Calculated mean nearest-neighbour distance, net spin moment per atom and Fermi velocity of crystals with the Heusler structure

For 8 crystals with the Heusler structure, the mean nearest-neighbour distance, net spin moment per atom and Fermi velocity were calculated with PBEsol using GPAW, and the results are collected in the following table. As for the mean atomic mass, it follows from the formula rather than from the calculations.

```
crystal  mean nearest-neighbour distance (Å)  net moment per atom (μB)  mean Fermi velocity (×10⁵ m/s)  mean atomic mass (u)
NiPt2Ru                               2.6221                     0.444                           2.658                137.48
VCo2Pb                                2.6147                     0.732                           1.429                 94.00
LaCeMg2                               3.3329                     0.229                           0.893                 81.91
AlFe2W                                2.5149                     0.220                           1.899                 80.63
ZnCo2As                               2.4749                     0.321                           4.174                 64.54
MnCo2Ge                               2.4543                     1.250                           5.074                 61.36
TiAl2Ru                               2.6513                     0.104                           2.539                 50.73
CrAlCo2                               2.4464                     0.750                           1.283                 49.21
```

A tendency can be seen for the net spin moment per atom to be smaller in crystals whose mean nearest-neighbour distance is larger. Compared with AlFe2W, NiPt2Ru has the larger mean nearest-neighbour distance (2.6221 Å against 2.5149 Å). Even so, its net spin moment per atom is larger: 0.444 μB against 0.220 μB.